The table contains 6 point defects in crystals that contain barium together with their defect formation energy and maximum shift of a host atom, which were calculated with PET-OMat-S in UPET.

```
crystal    crystal structure                                      defect  defect formation energy (eV)  max. shift of a host atom (Å)
BaPd2BiSb               Pmm2  Bi vacancy (4-fold site), cell of 29 atoms                          1.20                          0.103
Ba2HfTiO6              Fm-3m           Ti interstitial, cell of 41 atoms                          5.12                          0.481
BaTiO3                  P4mm            H interstitial, cell of 41 atoms                          3.05                          0.200
BaSn2PbO6               Amm2         Pb-on-Sn antisite, cell of 30 atoms                          2.67                          0.253
BaRuO3              P6_3/mmc  Ba vacancy (site 1 of 2), cell of 39 atoms                          5.21                          0.316
BaRu2P2               I4/mmm                Ru vacancy, cell of 24 atoms                          2.21                          0.102
```

The Ba vacancy in BaRuO3 had the highest defect formation energy of all the crystals, 5.21 eV, whereas the defect formation energy of the Bi vacancy in BaPd2BiSb was the lowest, 1.20 eV. Crystals with a higher defect formation energy tended to have a larger maximum shift of a host atom as well. The trend was broken by the H interstitial in BaTiO3 and the Pb-on-Sn antisite in BaSn2PbO6: although the defect formation energy of the H interstitial in BaTiO3 (3.05 eV) was higher than that of the Pb-on-Sn antisite in BaSn2PbO6 (2.67 eV), its maximum shift of a host atom (0.200 Å) was smaller than that of the Pb-on-Sn antisite in BaSn2PbO6 (0.253 Å).

All defects were treated as neutral. Their energies referred to atoms exchanged with the pure elements.